Computed electronic permittivity, elastic constant C33 and elastic constant C11 for crystals that contain phosphorus

This table contains the electronic permittivity, elastic constant C33 and elastic constant C11 of 17 crystals that contain phosphorus. All values were obtained from calculations with PBEsol in the unnamed plane-wave code.

| crystal | structure | electronic relative permittivity | C33 (GPa) | C11 (GPa) |
|---|---|---|---|---|
| RbPF6 | R-3 | 1.9 | 34.4 | 22.4 |
| Li4PH | I4_1/a | 6.7 | 78.1 | 41.8 |
| Li2CuPS4 | I-4 | 5.9 | 61.9 | 68.7 |
| Mg2GeSnP4 | I-4 | 9.6 | 80.1 | 92.9 |
| MgCdGe2P4 | I-4 | 11.1 | 89.8 | 106.3 |
| Mg3P2 | P-3m1 | 9.4 | 103.2 | 117.1 |
| Al5AsP4 | I-4 | 8.5 | 123.8 | 133.9 |
| Al5As3P2 | R3m | 9.0 | 150.7 | 141.8 |
| Al5GaAs3P3 | P3m1 | 9.3 | 154.2 | 144.5 |
| BPO4 | I-4 | 2.6 | 159.6 | 145.0 |
| Al3AsP2 | P-4m2 | 8.7 | 120.5 | 148.8 |
| AlP | wurtzite | 8.4 | 171.5 | 151.9 |
| Al6AsP5 | P3m1 | 8.5 | 162.1 | 152.8 |
| Al4GaAsP4 | R3m | 9.0 | 162.5 | 152.8 |
| GaAlP2 | P3m1 | 9.4 | 180.5 | 155.9 |
| Al4GaP5 | R3m | 8.7 | 167.8 | 158.2 |
| AlGa2P3 | I-4m2 | 9.8 | 132.1 | 162.2 |

The elastic constant C11 and the elastic constant C33 tend to increase together: crystals with a higher elastic constant C11 mostly show a higher elastic constant C33. Compared with AlP, AlGa2P3 has the higher elastic constant C11 (162.2 GPa against 151.9 GPa) and nevertheless the lower elastic constant C33 (132.1 GPa against 171.5 GPa), contrary to the tendency. Among these crystals, the elastic constant C33 is highest for GaAlP2 (180.5 GPa) and lowest for RbPF6 (34.4 GPa).